**Calculated densities of crystals that contain nitrogen**

The entries in the table are the densities of 8 crystals that contain nitrogen, computed with PBEsol in VASP 6.6.1. The column with the mean atomic mass is taken from the formula of each crystal rather than computed.

| crystal | structure | mean atomic mass (u) | density (g/cm³) |
|---|---|---|---|
| ZrHfN2 | P4/nmm | 74 | 10.69 |
| Zr3HfN4 | R-3m | 64 | 9.02 |
| La3Ni2B2N3 | I4/mmm | 60 | 7.25 |
| Zr3MoN4 | Cmmm | 53 | 7.83 |
| Zr2HfTi2N5 | R-3m | 53 | 8.14 |
| NaZnN | half-Heusler | 34 | 4.63 |
| Sc3AlN4 | Pm-3m | 27 | 4.26 |
| TiSi2GeN4O2 | P1 | 26 | 3.31 |

Crystals with a higher density tend to have a higher mean atomic mass as well, although the trend is not without exceptions. Zr2HfTi2N5 and La3Ni2B2N3 show that the rule can fail. The density is higher for Zr2HfTi2N5 (8.14 g/cm³) than for La3Ni2B2N3 (7.25 g/cm³), whereas the mean atomic mass is lower for Zr2HfTi2N5 (53 u) than for La3Ni2B2N3 (60 u). We find La3Ni2B2N3 to be less dense than Zr2HfTi2N5 even though its atoms are heavier. Each atom of La3Ni2B2N3 occupies more room (13.7 Å³ against 10.7 Å³), and since density is the mean atomic mass over the volume per atom, this is enough to explain the result.